This exercise uses 9 crystals that contain lead. Their Debye temperature, volume per atom, minimum optical phonon frequency and longitudinal speed of sound come from calculations with PET-OMAD-S in UPET.

```
crystal      structure  elastic Debye temperature (K)  volume per atom (Å³)  min. optical phonon at Γ (cm⁻¹)  longitudinal speed of sound (km/s)
SnPb2SeS2        P-3m1                            209                  25.9                             40.1                               3.461
SiGePbC            R3m                            298                  19.7                             74.4                               4.410
Si3Ge4Pb          Pmm2                            291                  23.4                             45.0                               4.562
YCu2Pb         Heusler                            215                  18.4                            111.2                               3.507
Ta2PbO6          P-31m                            304                  14.4                             44.5                               4.245
Cd2SnPb2Se5        R3m                            195                  25.4                             32.0                               3.347
SnPb2Se3         P-3m1                            186                  27.7                             41.6                               3.159
PbCl2         fluorite                            158                  27.7                             75.4                               3.217
Pb6Te2SeS3        C2/m                            182                  28.6                             22.2                               3.098
```

- The volume per atom ranges from 14.4 Å³ for Ta2PbO6 to 28.6 Å³ for Pb6Te2SeS3.
- There is a trend. A larger volume per atom tends to go with a lower Debye temperature.
- SnPb2SeS2 has a larger volume per atom than Cd2SnPb2Se5 (25.9 Å³ against 25.4 Å³). Yet its Debye temperature is higher: 209 K against 195 K.
- Now group the crystals. Those that contain selenium number 4. Their volume per atom averages 26.9 Å³, against 20.7 Å³ for the others.